# Crystals of space group Cm: minimum direct gaps

Using GPAW and PBE, I worked out the minimum direct gaps of 13 crystals of space group Cm. The results are gathered in the table. I include the mean atomic mass for reference. It depends only on the formula.

| crystal | mean atomic mass (u) | minimum direct gap (eV) |
|---|---|---|
| AlIn3P4 | 62 | 0.97 |
| Al2Ga2InSb5 | 92 | 0.22 |
| Mg3Zn3Se5S | 58 | 1.60 |
| Al3B3Bi2SbAs3 | 73 | 0.47 |
| Sb4Te5Se | 120 | 0.27 |
| Ti2SnPb3O9 | 65 | 2.19 |
| Zn3Cd5S8 | 63 | 1.21 |
| SiO2 | 20 | 5.54 |
| SiGe2PbS5 | 60 | 1.16 |
| Al5InAs6 | 58 | 1.21 |
| Bi3SbPClO4 | 88 | 1.01 |
| InSb3Te4Se2 | 115 | 0.60 |
| Sc3AlO6 | 26 | 3.79 |

Of all the crystals in the table, SiO2 has the largest minimum direct gap, 5.54 eV. The smallest minimum direct gap, 0.22 eV, belongs to Al2Ga2InSb5. I see a general tendency for the mean atomic mass to be lower when the minimum direct gap is larger. It is a tendency, not a law. Ti2SnPb3O9 and SiGe2PbS5 break the pattern. With 2.19 eV, Ti2SnPb3O9 has the larger minimum direct gap (against 1.16 eV for SiGe2PbS5), while its mean atomic mass of 65 u is higher than the 60 u of SiGe2PbS5. If I separate the 4 crystals that contain oxygen from the others, their mean minimum direct gap comes to 3.13 eV, compared with 0.86 eV.